This table covers 15 crystals of space group I-4m2. The effective electron mass, band gap and effective hole mass shown for each were computed with r2SCAN, and the runs were done in GPAW. We took the structures as relaxed with PBEsol and did not relax them again.

| crystal | electron mass (mₑ) | band gap (eV) | hole mass (mₑ) |
|---|---|---|---|
| ZrGeO4 | 0.61 | 3.6 | 5.319 |
| Sc2AlN3 | 0.68 | 2.5 | 4.656 |
| GeSnO4 | 0.25 | 1.9 | 2.957 |
| YTaSiGeO8 | 1.87 | 4.0 | 2.549 |
| HfTiO4 | 0.84 | 2.7 | 2.501 |
| YTaSi2O8 | 2.07 | 4.0 | 2.464 |
| AlGa2N3 | 0.23 | 3.1 | 0.526 |
| Al2Ga5InN8 | 0.20 | 2.3 | 0.495 |
| AlB2PN2 | 0.35 | 1.3 | 0.378 |
| BaLiGaP2 | 0.32 | 0.7 | 0.316 |
| Al2InP3 | 0.33 | 1.9 | 0.314 |
| Ga2InP3 | 0.15 | 1.7 | 0.218 |
| AlGa2As3 | 0.09 | 1.4 | 0.173 |
| AlGa2Sb3 | 0.06 | 0.8 | 0.116 |
| In3As2P | 0.03 | 0.4 | 0.077 |

If you sort the crystals by band gap, the effective hole mass mostly increases along with it, though a few crystals break the pattern. Compare YTaSi2O8 and Sc2AlN3. The band gap is larger for YTaSi2O8 (4.0 eV against 2.5 eV), but the effective hole mass of YTaSi2O8 is smaller (2.464 mₑ against 4.656 mₑ), contrary to the trend.